### Longitudinal speed of sound and mean nearest-neighbour distance for crystals that contain silver

This table holds calculated longitudinal speed of sound and mean nearest-neighbour distance for 9 crystals that contain silver. The method is MACE-MPA-0, and the program is MACE 0.3.16.

| crystal | structure | longitudinal speed of sound (km/s) | mean nearest-neighbour distance (Å) |
|---|---|---|---|
| CoNi2AgGe4 | Pm | 4.42 | 2.391 |
| AlAg | P4/mmm | 3.77 | 2.859 |
| Ni2AgAu | P2/m | 4.12 | 2.715 |
| Al4CuAg | I422 | 5.19 | 2.636 |
| CoCu3Ag | Imm2 | 4.54 | 2.544 |
| TiCrAgS4 | Imma | 5.41 | 2.445 |
| LiAg2Sn | Pm-3m | 3.16 | 2.777 |
| LiAgTe | half-Heusler | 3.12 | 2.871 |
| Ni4CuAgTe8 | F-43m | 3.37 | 2.596 |

A larger mean nearest-neighbour distance tends to go with a lower longitudinal speed of sound. Against this tendency, the mean nearest-neighbour distance of Ni2AgAu exceeds that of Ni4CuAgTe8 (2.715 Å against 2.596 Å), while its longitudinal speed of sound is higher: 4.12 km/s against 3.37 km/s. Al4CuAg likewise runs against the trend. Its mean nearest-neighbour distance of 2.636 Å is larger than the 2.391 Å of CoNi2AgGe4, while its longitudinal speed of sound of 5.19 km/s is higher than the 4.42 km/s of CoNi2AgGe4.